### Calculated elastic constant C12 and elastic constant C33 of crystals that contain boron

Listed below are the elastic constant C12 and elastic constant C33 of 6 crystals that contain boron, each computed at the vdW-DF-C09 level with SIESTA 5.4.2.

| crystal | C12 (GPa) | C33 (GPa) |
|---|---|---|
| B2PN (P-6m2) | 236.2 | 61 |
| InBSbP (R3m) | 39.0 | 177 |
| GaBP2 (R3m) | 50.7 | 270 |
| GaBP2 (P3m1) | 49.1 | 296 |
| BP (wurtzite) | 63.6 | 448 |
| InBN2 (P3m1) | 235.4 | 531 |

Among these crystals, the elastic constant C12 reached its maximum of 236.2 GPa for B2PN and its minimum of 39.0 GPa for InBSbP. The elastic constant C33 and the elastic constant C12 did not show any consistent trend with respect to each other in this set.